We calculated the effective electron mass, effective hole mass and band gap of 8 crystals that contain selenium with r2SCAN, using GPAW 26.7.0. The results are shown in the table below. The mean atomic mass in the table comes from the formula of each crystal, not from the calculations.

| crystal | structure | electron mass (mₑ) | mean atomic mass (u) | hole mass (mₑ) | band gap (eV) |
|---|---|---|---|---|---|
| Rb2Li2SeS | P4mm | 0.3 | 49.31 | 1.1 | 3.2 |
| SrSeS | Cmmm | 0.7 | 66.22 | 0.8 | 1.2 |
| MgPbSe2 | P6_3mc | 0.8 | 97.36 | 0.6 | 1.5 |
| Mn2PbTe2Se | Imm2 | 1.1 | 108.54 | 0.5 | 0.6 |
| MgZn3Se3S | Pm | 0.2 | 61.18 | 0.4 | 2.2 |
| Zn4Cd4Te5Se3 | Pm | 0.1 | 99.13 | 0.2 | 1.0 |
| Cd2HgSeS2 | Imm2 | 0.1 | 94.75 | 0.2 | 0.7 |
| Ga4Ge2SeS | I-4 | 0.1 | 66.90 | 0.2 | 1.0 |

In this table, a larger band gap mostly comes with a lower mean atomic mass. We should read this as a tendency, since not every pair of crystals follows it. MgPbSe2 does not follow this pattern. Its band gap of 1.5 eV is larger than the 1.0 eV of Ga4Ge2SeS, yet its mean atomic mass, 97.36 u, is higher than that of Ga4Ge2SeS (66.90 u).